# The elastic constant C12, elastic constant C11, shear modulus and mean nearest-neighbour distance of crystals with the zinc-blende structure

What follows is a table of 6 crystals with the zinc-blende structure, each given with its elastic constant C12, elastic constant C11, shear modulus and mean nearest-neighbour distance. None of these figures was measured: they come from calculations with r2SCAN+D3(BJ), carried out in VASP 6.6.1.

| crystal | C12 (GPa) | C11 (GPa) | shear modulus (GPa) | mean nearest-neighbour distance (Å) |
|---|---|---|---|---|
| CdTe | 37 | 53.22 | 13.93 | 2.8245 |
| GaSb | 39 | 85.62 | 32.33 | 2.6414 |
| GaAs | 54 | 119.76 | 47.40 | 2.4425 |
| GaP | 64 | 145.48 | 59.22 | 2.3505 |
| BAs | 69 | 294.22 | 139.55 | 2.0640 |
| BP | 76 | 369.22 | 178.61 | 1.9544 |

Of all the entries, BP shows the highest shear modulus and CdTe the lowest: 178.61 GPa against 13.93 GPa. In this set, elastic constant C12 and shear modulus rank the crystals identically, with no exception.